**Density and volume per atom of crystals of three elements**

The table gives calculated density and volume per atom for 13 crystals of three elements. The calculations were done in the unnamed plane-wave code at the PBE level. The mean atomic mass in the table is not a calculated result, since it follows directly from the formula.

```
crystal	structure	density (g/cm³)	mean atomic mass (u)	volume per atom (Å³)
SnBi3O	P6/mmm	8.2	152.3	30.7
HfSn3O8	I4/mmm	8.1	55.2	11.3
Hf2NbN2	P-6m2	7.6	95.6	20.9
TlBiS2	R-3m	7.1	119.4	27.9
Zn2Sn5N	P-3m1	7.1	92.3	21.7
ZrB3Se2	R-3m	4.4	46.9	17.6
ZnBe5Se6	P3m1	4.4	48.7	18.3
Sc2As3Se3	Cmmm	4.3	68.9	26.9
LiNbO3	R-3m	4.0	29.6	12.4
Be2CdS3	P-6m2	3.4	37.8	18.7
Ca3TiN3	Cmcm	3.0	30.0	16.7
TiB2N3	P4/mmm	2.8	18.6	11.1
Ca5SiN2	Cmmm	2.4	32.1	21.8
```

- When we compare the mean atomic mass with the volume per atom, we see that a higher mean atomic mass usually comes with a larger volume per atom.
- HfSn3O8 and Ca5SiN2 depart from this pattern. The mean atomic mass is higher for HfSn3O8 (55.2 u) than for Ca5SiN2 (32.1 u), yet the volume per atom of HfSn3O8, at 11.3 Å³, is smaller than the 21.8 Å³ found for Ca5SiN2.
- The volume per atom ranges from 11.1 Å³ for TiB2N3 up to 30.7 Å³ for SnBi3O.